# Crystals that contain silicon, bulk modulus, mean nearest-neighbour distance and Debye temperature

The table gives bulk modulus, mean nearest-neighbour distance and Debye temperature for 12 crystals that contain silicon, calculated with PBEsol in VASP 6.6.1.

```
crystal     structure  bulk modulus (GPa)  mean nearest-neighbour distance (Å)  elastic Debye temperature (K)
ZrSiC2         P6_3mc              165.86                                 1.95                         447.43
SiC3             Imm2              287.05                                 1.62                        1450.74
YFeNiSi2        I-4m2              154.81                                 2.41                         545.81
Zr3HfSi4S4       I4mm              140.70                                 2.58                         516.94
Si5Sn2Pb         Cmm2               63.65                                 2.48                         299.49
HfSi2C3        Cmc2_1              198.39                                 1.93                         548.28
SrSi2       CdI2 type               58.28                                 2.65                         370.18
Si2Sn           I-4m2               70.46                                 2.49                         375.94
HfTiSi4          F222              149.82                                 2.58                         561.18
Cr2WSi6          C222              216.90                                 2.46                         689.48
TaWMo2Si8        Cmm2              215.22                                 2.61                         629.01
SiGe5           I-4m2               72.25                                 2.43                         382.22
```

Debye temperature and bulk modulus tend to rise together in this table. An exception is HfTiSi4. Its Debye temperature, 561.18 K, is higher than that of ZrSiC2, 447.43 K, but its bulk modulus, 149.82 GPa, is lower than the 165.86 GPa of ZrSiC2. Bulk modulus ranges from 58.28 GPa for SrSi2 to 287.05 GPa for SiC3. The bulk modulus averages 217.10 GPa among the 3 crystals that contain carbon and 126.90 GPa among the rest.